## Band gap and effective electron mass of crystals that contain carbon

We calculated the band gap and effective electron mass of 6 crystals that contain carbon with PBE+D3(BJ) in GPAW 26.7.0. The table gives the values. Unlike the other columns, the mean atomic mass did not come from the calculations. It followed directly from the formula.

| crystal | band gap (eV) | electron mass (mₑ) | mean atomic mass (u) |
|---|---|---|---|
| MgAl2C2 (P-3m1) | 1.7 | 0.361 | 20.5 |
| NbBiC2 (R3m) | 0.3 | 0.450 | 81.5 |
| SiCO4 (Cmmm) | 1.9 | 0.522 | 17.3 |
| BaCO3 (R3m) | 4.6 | 0.960 | 39.5 |
| BaGeCO (P3m1) | 0.4 | 0.132 | 59.5 |
| Ge2CO2 (I-4m2) | 1.4 | 0.268 | 37.9 |

On the whole, the band gap was larger where the effective electron mass was larger, although the tendency was not strict. Against this tendency, NbBiC2 had a larger effective electron mass than Ge2CO2 (0.450 mₑ against 0.268 mₑ) but a band gap that was smaller (0.3 eV against 1.4 eV). BaCO3 gave the largest effective electron mass of all the crystals listed (0.960 mₑ), and BaGeCO gave the smallest effective electron mass (0.132 mₑ).